For 7 crystals of three elements, the band gap, volume per atom and elastic constant C13 were calculated in VASP at the optB86b-vdW level and are listed below.

| crystal | structure | band gap (eV) | volume per atom (Å³) | C13 (GPa) |
|---|---|---|---|---|
| GaAgSe2 | P-4m2 | 0.00 | 25.01 | 49.37 |
| TaMoC2 | P4/mmm | 0.00 | 10.75 | 135.41 |
| GaAgTe2 | P-4m2 | 0.00 | 30.77 | 39.46 |
| ZrTaC2 | P4/mmm | 0.00 | 11.93 | 108.76 |
| Sc2AlN3 | P-3m1 | 0.38 | 10.36 | 94.86 |
| HgGeS | P3m1 | 0.41 | 25.47 | 14.36 |
| Sc2InN3 | P-3m1 | 1.03 | 11.82 | 98.16 |

Of all entries, TaMoC2 has the highest elastic constant C13 at 135.41 GPa, while HgGeS has the lowest at 14.36 GPa. Crystals with a higher elastic constant C13 mostly have a smaller volume per atom, though not in every case. Compare ZrTaC2 with Sc2AlN3. The elastic constant C13 of ZrTaC2 is higher (108.76 GPa against 94.86 GPa), yet its volume per atom (11.93 Å³) is larger than that of Sc2AlN3 (10.36 Å³).